## Results for crystals that contain phosphorus: effective hole mass and effective electron mass

Calculations with PBEsol in VASP were carried out for 7 crystals that contain phosphorus, and the resulting effective hole mass and effective electron mass are collected below.

| crystal | hole mass (mₑ) | electron mass (mₑ) |
|---|---|---|
| CaSiP2 (I-42d) | 0.38 | 0.528 |
| GaBP2 (Ima2) | 0.27 | 0.334 |
| GaP (zinc blende) | 0.21 | 0.315 |
| ZnSiSbP (I2_12_12_1) | 0.15 | 0.141 |
| Al4In3As4P3 (R3m) | 0.23 | 0.084 |
| Al2GaIn3As4P2 (P1) | 0.13 | 0.059 |
| Ga5As4P (I-4m2) | 0.10 | 0.041 |

A larger effective electron mass mostly goes with a larger effective hole mass. An exception is seen for GaP and Al4In3As4P3: GaP has the larger effective electron mass of the two (0.315 mₑ against 0.084 mₑ), yet its effective hole mass is smaller (0.21 mₑ against 0.23 mₑ). At the ends of the range of the effective electron mass stand CaSiP2 (0.528 mₑ) and Ga5As4P (0.041 mₑ). A mean effective electron mass of 0.061 mₑ is obtained for the 3 crystals that contain arsenic, compared with 0.330 mₑ for the rest.